**Table of calculated formation energy and mean nearest-neighbour distance: crystals of two elements**

The table lists the formation energy and mean nearest-neighbour distance of 10 crystals of two elements, calculated with WC in SIESTA 5.4.2. The calculations do not produce the mean atomic mass. It comes directly from the chemical formula.

| crystal | structure | formation energy (eV/atom) | mean nearest-neighbour distance (Å) | mean atomic mass (u) |
|---|---|---|---|---|
| MnCo2 | CdI2 type | 0.05 | 2.4048 | 57.60 |
| NiCu | C2 | 0.04 | 2.4623 | 61.12 |
| BaPb2 | CdI2 type | -0.56 | 3.2294 | 183.91 |
| LiSi2 | CdI2 type | 0.04 | 2.5065 | 21.04 |
| LiAg | I4_1/amd | -0.21 | 2.7584 | 57.41 |
| SnO2 | rutile | -1.70 | 2.0888 | 50.24 |
| Ti3Hg | Pm-3n | -0.26 | 2.6442 | 86.05 |
| Ti3Ag5 | Amm2 | 0.08 | 2.8046 | 85.37 |
| Si9C | R3m | 0.19 | 2.2246 | 26.48 |
| YZn5 | P6/mmm | -0.31 | 2.6277 | 69.30 |

BaPb2 has the largest mean nearest-neighbour distance in the table, at 3.2294 Å, and SnO2 the smallest, at 2.0888 Å. Ranking the crystals by mean nearest-neighbour distance and by mean atomic mass gives broadly similar orders, with a larger mean nearest-neighbour distance usually meaning a higher mean atomic mass. LiSi2 departs from this tendency: its mean nearest-neighbour distance is larger than that of MnCo2 (2.5065 Å against 2.4048 Å), yet its mean atomic mass is lower (21.04 u against 57.60 u).